This table holds calculated maximum shift of a host atom and outward shift of the neighbours for 15 point defects in crystals that contain oxygen. The calculations used MACE-MPA-0 and were run in MACE 0.3.16.

| crystal | crystal structure | defect | max. shift of a host atom (Å) | mean outward shift of neighbours (Å) |
|---|---|---|---|---|
| BiVO4 | Pbcn | O vacancy (2-fold site), cell of 47 atoms | 0.96 | 0.2 |
| NaLiTa2O6 | R3 | Ta vacancy (site 1 of 2), cell of 39 atoms | 0.58 | 0.3 |
| LiScO2 | I4_1/amd | Sc vacancy, cell of 31 atoms | 0.37 | 0.2 |
| LaYO3 | Cm | O vacancy (site 1 of 9), cell of 29 atoms | 0.30 | 0.1 |
| La3YO6 | P3m1 | O vacancy (site 4 of 6), cell of 29 atoms | 0.22 | 0.2 |
| Al3GaO6 | Cm | O vacancy (site 5 of 6), cell of 39 atoms | 0.19 | 0.0 |
| LaNbO4 | I4_1/a | O vacancy, cell of 23 atoms | 0.19 | 0.0 |
| Sr2Co2O5 | P4/mmm | Sr vacancy, cell of 35 atoms | 0.17 | 0.1 |
| NbAlO4 | I-4m2 | Al-on-Nb antisite, cell of 30 atoms | 0.12 | -0.1 |
| InCuSn2O6 | R3 | Cu vacancy, cell of 39 atoms | 0.09 | 0.1 |
| Zn2AlGa3O8 | R-3m | Zn-on-Ga antisite, cell of 28 atoms | 0.08 | 0.1 |
| Ta2NbVO8 | Cmm2 | Nb-on-Ta antisite (site 1 of 2), cell of 24 atoms | 0.03 | 0.0 |
| CdO | rock salt | O vacancy, cell of 31 atoms | 0.03 | 0.0 |
| MgZn2O3 | P31m | Mg-on-Zn antisite (site 2 of 2), cell of 36 atoms | 0.03 | 0.0 |
| ScGaCu2O4 | P-3m1 | Cu-on-Sc antisite, cell of 32 atoms | 0.02 | 0.0 |

The maximum shift of a host atom is largest for the O vacancy in BiVO4 (0.96 Å) and smallest for the Cu-on-Sc antisite in ScGaCu2O4 (0.02 Å). Where the outward shift of the neighbours is larger, the maximum shift of a host atom is mostly larger too. An exception to this is the Zn-on-Ga antisite in Zn2AlGa3O8. Its outward shift of the neighbours (0.1 Å) is larger than that of the O vacancy in Al3GaO6 (0.0 Å), yet its maximum shift of a host atom (0.08 Å) is smaller than the 0.19 Å of the O vacancy in Al3GaO6.